The following table reports calculated values of the elastic constant C33 and elastic constant C12 for 14 crystals of space group R-3c, obtained at the PET-OMat-S level in UPET.

| crystal | C33 (GPa) | C12 (GPa) |
|---|---|---|
| Al2Se3 | 132 | 52.96 |
| Al2S3 | 172 | 63.78 |
| Al5Ru | 209 | 66.77 |
| Cu2Br3 | 81 | 74.55 |
| Al5Cu | 103 | 75.80 |
| Pd2RuBi3 | 146 | 85.58 |
| Al5Co | 141 | 95.59 |
| LuBO3 | 174 | 116.25 |
| ScBO3 | 194 | 118.93 |
| InBO3 | 176 | 121.90 |
| GaBO3 | 249 | 141.36 |
| Al2O3 | 444 | 145.78 |
| Co3C | 296 | 160.97 |
| Ru2O3 | 228 | 220.76 |

Al2Se3 has the lowest elastic constant C12 in the table, 52.96 GPa, whereas that of Ru2O3, 220.76 GPa, is the highest. Taken together, the entries show the elastic constant C12 growing with the elastic constant C33 in most cases, so that a higher elastic constant C33 mostly goes with a higher elastic constant C12. A counterexample is provided by Al5Ru, whose elastic constant C33 is higher than that of Al5Co (209 GPa against 141 GPa) while its elastic constant C12 is lower (66.77 GPa against 95.59 GPa). Averaged over the 6 crystals that contain oxygen, the elastic constant C12 is 144.16 GPa, while the other crystals average 84.50 GPa.